### The mean nearest-neighbour distance and ionisation energy of films with (110) faces that contain oxygen from calculation

For 18 films with (110) faces that contain oxygen, the mean nearest-neighbour distance and ionisation energy were computed at the r2SCAN level with VASP. The values are given in the table.

```
crystal         crystal structure    film  mean nearest-neighbour distance (Å)  ionisation energy (eV)
GeO2(110)                   I-42d   7.2 Å                                 1.71                    8.43
HfSiO4(110)              I4_1/amd   4.6 Å                                 1.72                    8.18
ThSiO4(110)              I4_1/amd   5.0 Å                                 1.75                    7.09
YAsO4(110)               I4_1/amd   7.5 Å                                 1.80                    7.89
LaVO4(110)               I4_1/amd   7.9 Å                                 1.84                    7.39
MgO(110)              zinc blende   6.5 Å                                 1.91                    5.80
TaNO(110)                  P2_1/c   3.5 Å                                 1.92                    5.90
ZnO(110)              zinc blende   9.7 Å                                 1.93                    6.09
Zn3SO2(110)                Cmc2_1   5.1 Å                                 1.97                    6.51
ZrO2(110)                I4_1/amd   4.2 Å                                 1.97                    5.51
HfO2(110)                I4_1/amd   8.4 Å                                 1.97                    6.61
LiInO2(110)              I4_1/amd   4.6 Å                                 2.02                    5.17
ZrHfO4(110)                I4_1/a   5.4 Å                                 2.06                    5.59
Ba2CaMoO6(110)              Fm-3m  11.8 Å                                 2.12                    5.12
CdO(110)              zinc blende   7.2 Å                                 2.14                    5.84
Ba2YTaO6(110)               Fm-3m  11.9 Å                                 2.16                    5.39
Ba2YNbO6(110)               Fm-3m  12.0 Å                                 2.16                    5.41
K2O(110)             antifluorite  11.2 Å                                 2.69                    2.52
```

Across the table, the mean nearest-neighbour distance mostly decreased where the ionisation energy increased. One deviation concerned Zn3SO2(110) and MgO(110). Although Zn3SO2(110) had the higher ionisation energy, with 6.51 eV against 5.80 eV, its mean nearest-neighbour distance (1.97 Å) was larger than that of MgO(110) (1.91 Å). The mean nearest-neighbour distance ranged from 1.71 Å for GeO2(110) to 2.69 Å for K2O(110).